Comparing volume per atom, density and formation energy across crystals of three elements

This table lists the volume per atom, density and formation energy of 17 crystals of three elements. The values were calculated with PET-MAD-S 1.6 in UPET. The mean atomic mass is not a calculated result. It follows directly from the chemical formula.

```
crystal    structure  volume per atom (Å³)  mean atomic mass (u)  density (g/cm³)  formation energy (eV/atom)
B2AsN          P-4m2                 9.620                    28             4.77                      0.0667
Nb3Mo5N8          Cm                10.396                    54             8.69                     -0.7976
HfNbN2          Ama2                11.078                    75            11.22                     -1.6468
Ga2C3N6         R-3c                11.219                    24             3.49                     -0.1346
TaNb2C3           Cm                11.644                    67             9.57                     -0.3362
ZrHf4C5         C2/m                12.630                    87            11.38                     -1.1078
Ge2SnC3           Cc                13.242                    50             6.27                      0.5098
WSiGe           Pmmn                14.190                    95            11.10                     -0.0718
AlB2P3          P3m1                14.268                    24             2.75                     -0.3186
ZrNb3Si4        Pmm2                16.558                    60             6.05                     -0.3970
Ag12Sn3Sb       Fmm2                19.039                   111             9.66                      0.0318
ScInAu2      Heusler                19.280                   138            11.92                     -0.6778
NbAsSe4         Cmmm                24.663                    81             5.43                     -0.2881
Ge7Te6Se          R3                27.399                    97             5.86                     -0.0536
Hg2PBr           R3m                29.799                   128             7.13                     -0.1808
Pb5Te2Se3       C2/m                31.778                   153             7.99                     -0.6105
Pb3Te2Se       P-3m1                33.274                   159             7.95                     -0.5732
```

Pb3Te2Se has a volume per atom of 33.274 Å³. This is the largest volume per atom in the table. B2AsN has the smallest volume per atom, at 9.620 Å³. The columns for mean atomic mass and volume per atom show a trend. The volume per atom mostly increases as the mean atomic mass increases. The trend does not hold for HfNbN2 and AlB2P3. HfNbN2 has a mean atomic mass of 75 u, while AlB2P3 has 24 u. However, HfNbN2 has a volume per atom of 11.078 Å³, which is smaller than the 14.268 Å³ of AlB2P3. ZrHf4C5 and ZrNb3Si4 also do not follow the tendency. Of the two, ZrHf4C5 has the higher mean atomic mass, 87 u compared with 60 u. Its volume per atom, however, is smaller. It is 12.630 Å³ for ZrHf4C5 and 16.558 Å³ for ZrNb3Si4. A mean volume per atom of 30.817 Å³ is found for the 3 crystals that contain tellurium. The remaining crystals give a mean of 15.545 Å³.